This table holds calculated Young's modulus, Poisson's ratio and transverse speed of sound for 20 crystals of space group Fmmm. The method is PET-MAD-S 1.6, the program UPET.

| crystal | Young's modulus (GPa) | Poisson's ratio | transverse speed of sound (km/s) |
|---|---|---|---|
| W3Mo2Si10 | 408.26 | 0.156 | 4.6 |
| VW2Si4Ge2 | 364.16 | 0.169 | 4.1 |
| Sc2AlIn3N6 | 319.51 | 0.238 | 4.4 |
| NbW6 | 281.77 | 0.280 | 2.5 |
| WMo2 | 271.32 | 0.266 | 2.9 |
| WMo6 | 262.81 | 0.260 | 3.0 |
| NbW2Mo2 | 241.83 | 0.283 | 2.7 |
| NbMo4 | 222.33 | 0.277 | 3.0 |
| TaMo2 | 220.38 | 0.288 | 2.6 |
| Nb2W3 | 213.69 | 0.305 | 2.4 |
| W2S3O3 | 160.10 | 0.331 | 3.3 |
| Nb3W2 | 152.70 | 0.330 | 2.1 |
| Ta2Mo | 151.42 | 0.334 | 2.0 |
| Ti8Si7Ge | 135.87 | 0.328 | 3.3 |
| Hf2Te2HF3 | 90.47 | 0.274 | 2.4 |
| AgSi4 | 71.24 | 0.372 | 2.5 |
| Hf2Te2H3F | 69.79 | 0.301 | 2.1 |
| CdSi4 | 53.82 | 0.383 | 2.2 |
| Cs2Pd3S4 | 29.41 | 0.309 | 1.5 |
| Cs2Pt3S4 | 28.97 | 0.323 | 1.3 |

The Poisson's ratio is highest for CdSi4 and lowest for W3Mo2Si10, at 0.383 and 0.156. A higher Young's modulus tends to go with a lower Poisson's ratio. W2S3O3 and Hf2Te2H3F run against this: W2S3O3 has the higher Young's modulus (160.10 GPa against 69.79 GPa), yet its Poisson's ratio is higher (0.331 against 0.301).